# Comparing crystals with the zinc-blende structure by Grüneisen parameter, entropy at 298 K and lattice parameter a

Here we look at 14 crystals with the zinc-blende structure. For each one, the table gives the Grüneisen parameter, entropy at 298 K and lattice parameter a as calculated with PET-OMAD-S using UPET.

| crystal | Grüneisen parameter at 300 K | entropy at 298 K (J/(K·mol of atoms)) | a (Å) |
|---|---|---|---|
| CuI | 1.3 | 44.87 | 5.96 |
| BaO | 0.9 | 37.08 | 5.90 |
| GaN | 0.9 | 16.75 | 4.50 |
| AlN | 0.8 | 10.62 | 4.38 |
| InN | 0.8 | 23.08 | 4.99 |
| MgO | 0.7 | 15.21 | 4.58 |
| ZnS | 0.7 | 29.49 | 5.36 |
| SiC | 0.7 | 8.71 | 4.36 |
| TiN | 0.6 | 16.21 | 4.55 |
| GaP | 0.6 | 27.15 | 5.44 |
| BP | 0.6 | 10.76 | 4.52 |
| AlAs | 0.5 | 28.10 | 5.68 |
| AlP | 0.4 | 21.56 | 5.47 |
| CdS | 0.4 | 36.48 | 5.83 |

The highest entropy at 298 K belongs to CuI, at 44.87 J/(K·mol of atoms). At the other end sits SiC, whose entropy at 298 K of 8.71 J/(K·mol of atoms) is the lowest in the table. One trend stands out: when the entropy at 298 K is higher, the lattice parameter a is in most cases larger too.

Exceptions do occur, such as GaN compared with MgO. With 16.75 J/(K·mol of atoms) against 15.21 J/(K·mol of atoms), GaN has the higher entropy at 298 K, but its lattice parameter a (4.50 Å) is smaller than that of MgO (4.58 Å). Likewise, comparing ZnS and AlP shows that the tendency does not always hold. The entropy at 298 K is higher for ZnS (29.49 J/(K·mol of atoms)) than for AlP (21.56 J/(K·mol of atoms)), but the lattice parameter a is smaller for ZnS (5.36 Å) than for AlP (5.47 Å).